**A survey of density and volume per atom in crystals that contain yttrium**

For 9 crystals that contain yttrium, the density and volume per atom were calculated with PBE, using VASP. The results are collected in the table that follows. Mean atomic masses follow from the chemical formulas and are therefore not computed quantities.

| crystal | structure | density (g/cm³) | volume per atom (Å³) | mean atomic mass (u) |
|---|---|---|---|---|
| YAl2N3 | R-3m | 2.94 | 17.42 | 30.8 |
| Y5Ti | F-43m | 4.40 | 30.94 | 82.1 |
| Y2F3 | P-4m2 | 4.79 | 16.27 | 47.0 |
| YSe2 | R-3m | 4.82 | 28.33 | 82.3 |
| Y3N | I4/mmm | 4.87 | 23.93 | 70.2 |
| Y2TaN3 | P4/mmm | 5.18 | 21.41 | 66.8 |
| Y3AlN4 | P4/mmm | 5.35 | 13.57 | 43.7 |
| Tb2Y2H | I4/mmm | 5.38 | 30.68 | 99.3 |
| YZr2O2 | P-3m1 | 6.60 | 15.26 | 60.7 |

The spread in volume per atom is bounded by Y3AlN4, at 13.57 Å³, and Y5Ti, at 30.94 Å³. Crystals with a higher mean atomic mass tend, on the whole, to have a larger volume per atom as well. One departure from the rule concerns YZr2O2 and YAl2N3. Although YZr2O2 has the higher mean atomic mass (60.7 u, compared with 30.8 u), its volume per atom of 15.26 Å³ is smaller than the 17.42 Å³ of YAl2N3. Measured volumes are usually a little smaller than those from PBE, which means the calculated densities are slightly too low.